## Results for crystals of three elements: shear modulus, mean nearest-neighbour distance and transverse speed of sound

The following 14 crystals of three elements are shown with shear modulus, mean nearest-neighbour distance and transverse speed of sound. The calculations used PBEsol and were run in the unnamed code.

```
crystal            shear modulus (GPa)  mean nearest-neighbour distance (Å)  transverse speed of sound (km/s)
Zr3NbO8 (Pmmm)                     105                                 2.17                              4.04
TaAgS3 (R3c)                        17                                 2.35                              1.61
Ti4Al3Si5 (Cm)                     100                                 2.56                              5.05
Al4Rh3Ru (Im-3m)                   123                                 2.57                              3.87
NiAgRu2 (P4/mmm)                    87                                 2.58                              2.76
TiPtSi2 (Pmmm)                      43                                 2.58                              2.20
WMoSi4 (Cmmm)                      196                                 2.59                              4.90
InCu2Au (P3m1)                      25                                 2.60                              1.46
Al3NiAg2 (P4/mmm)                   40                                 2.62                              2.44
AlGa2Sb3 (I-4m2)                    31                                 2.65                              2.44
ZrTiGe (Cmcm)                       67                                 2.66                              3.19
Ta2Al5Ru (P4/mmm)                   79                                 2.71                              3.14
Nb5WMo4 (P4/mmm)                    87                                 2.77                              2.87
NiAu2Sn (P4/mmm)                    24                                 2.81                              1.29
```

The transverse speed of sound is highest for Ti4Al3Si5 (5.05 km/s) and lowest for NiAu2Sn (1.29 km/s). In general, the higher the shear modulus, the higher the transverse speed of sound.

An exception is NiAgRu2. It has a higher shear modulus than ZrTiGe (87 GPa and 67 GPa), yet a lower transverse speed of sound (2.76 km/s and 3.19 km/s). The 3 crystals that contain silicon have a mean transverse speed of sound of 4.05 km/s. The rest average 2.65 km/s.